# Table of formation energy and volume per atom: crystals of three elements

Calculated values of formation energy and volume per atom follow for 9 crystals of three elements. Method: PET-MAD-S 1.6. Program: UPET 0.3.1. The mean atomic mass comes from the formula, not from the calculations.

| crystal | formation energy (eV/atom) | volume per atom (Å³) | mean atomic mass (u) |
|---|---|---|---|
| Ta5NbN3 (Cm) | −1.06 | 13.37 | 115.52 |
| ZnCd3Te4 (Cmmm) | −0.37 | 27.51 | 114.13 |
| NaHfAl4 (Pm) | 0.02 | 18.78 | 51.57 |
| HgSnBi2 (R3m) | 0.12 | 38.54 | 184.31 |
| Nb3MoN4 (Pm-3m) | −0.88 | 10.64 | 53.84 |
| MgCdSe2 (P-6m2) | −1.04 | 26.14 | 73.66 |
| ZrPtSi2 (Pmn2_1) | −0.76 | 15.74 | 85.62 |
| CdSn3S4 (Pm-3m) | −0.48 | 23.61 | 74.60 |
| YSc2N3 (P4/mmm) | −2.08 | 12.53 | 36.81 |

Of the crystals listed, HgSnBi2 has the largest volume per atom (38.54 Å³). The smallest belongs to Nb3MoN4 (10.64 Å³). Crystals with a larger volume per atom mostly have a higher formation energy as well. One exception: Ta5NbN3 has a larger volume per atom than Nb3MoN4, 13.37 Å³ against 10.64 Å³, but a lower formation energy, −1.06 eV/atom against −0.88 eV/atom. The 3 crystals that contain nitrogen have a mean volume per atom of 12.18 Å³. The others average 25.05 Å³.